I ran SevenNet-l3i5 calculations in SevenNet for 8 crystals of space group P-43m that contain germanium, and the table gives the resulting Poisson's ratio, longitudinal speed of sound, Young's modulus and lattice parameter a.

| crystal | Poisson's ratio | longitudinal speed of sound (km/s) | Young's modulus (GPa) | a (Å) |
|---|---|---|---|---|
| Si4GeC3 | 0.217 | 7.59 | 180.40 | 4.688 |
| Si4Ge3C | 0.305 | 5.91 | 97.00 | 5.311 |
| V4Co4Si3Ge | 0.412 | 6.55 | 109.48 | 5.467 |
| V4Co4SiGe3 | 0.423 | 5.70 | 84.10 | 5.515 |
| Mn8Ru4Si3Ge | 0.409 | 5.72 | 118.97 | 5.824 |
| Pt4Si5Ge3 | 0.455 | 4.16 | 39.07 | 5.862 |
| Mn8Ru4SiGe3 | 0.417 | 5.46 | 106.59 | 5.879 |
| Pt4Si3Ge5 | 0.461 | 3.75 | 29.18 | 5.925 |

The Young's modulus ranges from 29.18 GPa for Pt4Si3Ge5 to 180.40 GPa for Si4GeC3. There is a general tendency for the Poisson's ratio to be lower in crystals whose Young's modulus is higher, with some departures. This does not hold for V4Co4Si3Ge and Si4Ge3C. Although the Young's modulus of V4Co4Si3Ge is higher (109.48 GPa compared with 97.00 GPa), its Poisson's ratio is higher (0.412 compared with 0.305).